## Calculated density and volume per atom of crystals that contain selenium

The density and volume per atom below were calculated for 7 crystals that contain selenium with r2SCAN+D3(BJ), using the unnamed code. Unlike the other columns, mean atomic mass is taken from the formula rather than calculated.

```
crystal            density (g/cm³)  mean atomic mass (u)  volume per atom (Å³)
WSe2 (P6_3/mmc)                9.3                 113.9                  20.3
SnSe2 (CdI2 type)              5.8                  92.2                  26.3
SnSe (Pnma)                    6.0                  98.8                  27.2
InSe (R3m)                     5.4                  96.9                  29.6
MoSe2 (P6_3/mmc)               6.9                  84.6                  20.5
InSe (rock salt)               6.5                  96.9                  24.8
PtSe2 (CdI2 type)              9.3                 117.7                  21.0
```

For WSe2 and MoSe2, volume per atom is nearly equal (20.3 Å³ against 20.5 Å³), while density differs clearly (9.3 g/cm³ against 6.9 g/cm³). The density is mostly lower where the volume per atom is larger.

SnSe and SnSe2 break the pattern. The volume per atom of SnSe is larger (27.2 Å³ against 26.3 Å³), but its density is higher (6.0 g/cm³ against 5.8 g/cm³). Heavier atoms make SnSe the denser crystal: 98.8 u on average, against 92.2 u for SnSe2. That more than offsets its larger volume per atom.